Films with (001) faces: work function, net spin moment per atom and density of states near the Fermi level

Here are 9 films with (001) faces together with their work function, net spin moment per atom and density of states near the Fermi level. These values are calculated, not measured: the method is r2SCAN, and the program is VASP. A relaxation with PBEsol provided the crystal structures for these calculations.

```
crystal          crystal structure                     film  work function (eV)  net moment per atom (μB)  DOS within 0.2 eV of the Fermi level (states/eV per atom)
CoCu5(001)                    P2/m                    6.2 Å                 4.8                     0.309                                                       0.49
NiPd3(001)                    C2/c                    6.6 Å                 5.0                     0.505                                                       0.98
CoCu2(001)                       –  11 Å, Cu at the surface                 4.4                     0.601                                                       0.73
Co2Ni2CuPt(001)                  –  10 Å, Cu at the surface                 4.7                     0.933                                                       0.77
FeB(001)                      Cmcm                    4.4 Å                 5.0                     0.946                                                       0.67
MnCu2Sn(001)                  Cmcm                    8.6 Å                 4.3                     1.002                                                       0.36
CrSb2(001)                    Pnnm                    7.8 Å                 4.4                     1.087                                                       0.42
CoPd(001)                     C2/m                    4.4 Å                 4.8                     1.227                                                       0.81
MnFe2(001)                    Fmmm                    6.0 Å                 4.9                     1.993                                                       1.02
```

If we sort the crystals by net spin moment per atom, the density of states near the Fermi level values come out in no recognisable order. The largest net spin moment per atom in the table belongs to MnFe2(001) (1.993 μB). The smallest belongs to CoCu5(001) (0.309 μB). The 4 crystals that contain copper have a mean net spin moment per atom of 0.711 μB. For the others, the mean is 1.152 μB.